### Table of elastic constant C11, volume per atom and elastic constant C33: crystals of space group R3m

Logged here are 15 crystals of space group R3m with their elastic constant C11, volume per atom and elastic constant C33, computed at the PET-OMat-S level using UPET.

```
crystal      C11 (GPa)  volume per atom (Å³)  C33 (GPa)
BaNiCu2          121.1                  21.0         80
AlCu2Pt          248.0                  13.4        275
ScGe3B3          126.2                  16.9        220
Zn2Ga2C3         184.1                  12.6        178
Fe3SiSn          222.7                  14.4        192
ScTaPd2Pb2       162.9                  22.0        169
TiNb3C2N2        471.5                  11.0        458
Ga4In3Sb7         71.1                  32.8         79
LiAlS2            88.5                  20.1         52
CuSbTe2           40.5                  32.3         64
Mg2Zn2HgTe5       58.4                  33.0         67
CdHgS2            80.2                  26.5         85
Ti2AlNi2Sb       210.7                  16.5        215
HfTiGe           107.5                  20.0        171
AlHgSbSe          69.1                  30.4         86
```

Where the elastic constant C11 is higher, the volume per atom is mostly smaller, though not in every case. ScTaPd2Pb2 goes against this: its elastic constant C11 is higher than that of HfTiGe (162.9 GPa against 107.5 GPa), yet its volume per atom is larger (22.0 Å³ against 20.0 Å³). Averaged over the 3 crystals that contain titanium, the elastic constant C11 is 263.2 GPa. For the remainder the average is 122.7 GPa.